# Minimum direct gap and mean nearest-neighbour distance across sheets that contain molybdenum, computed values

This report covers 12 sheets that contain molybdenum. Their minimum direct gap and mean nearest-neighbour distance were obtained from r2SCAN+rVV10 calculations carried out with the unnamed code.

```json
[
  {"crystal": "ZnMoO4", "form": "2 layers", "minimum direct gap (eV)": 3.3, "mean nearest-neighbour distance (Å)": 1.829},
  {"crystal": "MoO3", "form": "2 layers", "minimum direct gap (eV)": 3.1, "mean nearest-neighbour distance (Å)": 1.755},
  {"crystal": "WMoO6", "form": "single layer", "minimum direct gap (eV)": 2.6, "mean nearest-neighbour distance (Å)": 1.767},
  {"crystal": "V2MoO8", "form": "single layer", "minimum direct gap (eV)": 2.1, "mean nearest-neighbour distance (Å)": 1.708},
  {"crystal": "MoSeS", "form": "single layer", "minimum direct gap (eV)": 1.6, "mean nearest-neighbour distance (Å)": 2.441},
  {"crystal": "MoS2", "form": "5 layers", "minimum direct gap (eV)": 1.6, "mean nearest-neighbour distance (Å)": 2.403},
  {"crystal": "MoTeS", "form": "single layer", "minimum direct gap (eV)": 1.5, "mean nearest-neighbour distance (Å)": 2.521},
  {"crystal": "WMoSe4", "form": "2 layers", "minimum direct gap (eV)": 1.5, "mean nearest-neighbour distance (Å)": 2.526},
  {"crystal": "CrW2MoO12", "form": "single layer", "minimum direct gap (eV)": 1.4, "mean nearest-neighbour distance (Å)": 1.727},
  {"crystal": "WMoTe4", "form": "single layer", "minimum direct gap (eV)": 1.2, "mean nearest-neighbour distance (Å)": 2.720},
  {"crystal": "MoTe2", "form": "4 layers", "minimum direct gap (eV)": 1.1, "mean nearest-neighbour distance (Å)": 2.720},
  {"crystal": "Mo2Te3S", "form": "2 layers", "minimum direct gap (eV)": 0.8, "mean nearest-neighbour distance (Å)": 2.562}
]
```

A smaller minimum direct gap is usually found in the crystals with a larger mean nearest-neighbour distance, although not in every case. The tendency does not hold for MoSeS and CrW2MoO12. The mean nearest-neighbour distance of MoSeS is larger, 2.441 Å compared with 1.727 Å, but its minimum direct gap, 1.6 eV, is larger than that of CrW2MoO12, 1.4 eV. ZnMoO4 and V2MoO8 do not follow the tendency either. With 1.829 Å for ZnMoO4 and 1.708 Å for V2MoO8, the mean nearest-neighbour distance is larger for ZnMoO4, while the minimum direct gap is larger for ZnMoO4, at 3.3 eV against 2.1 eV. With nearly equal mean nearest-neighbour distance (1.755 Å and 1.727 Å), MoO3 and CrW2MoO12 still end up with quite different values of the minimum direct gap, 3.1 eV and 1.4 eV. For the 5 crystals that contain oxygen, the minimum direct gap averages 2.5 eV, compared with 1.3 eV for all the others.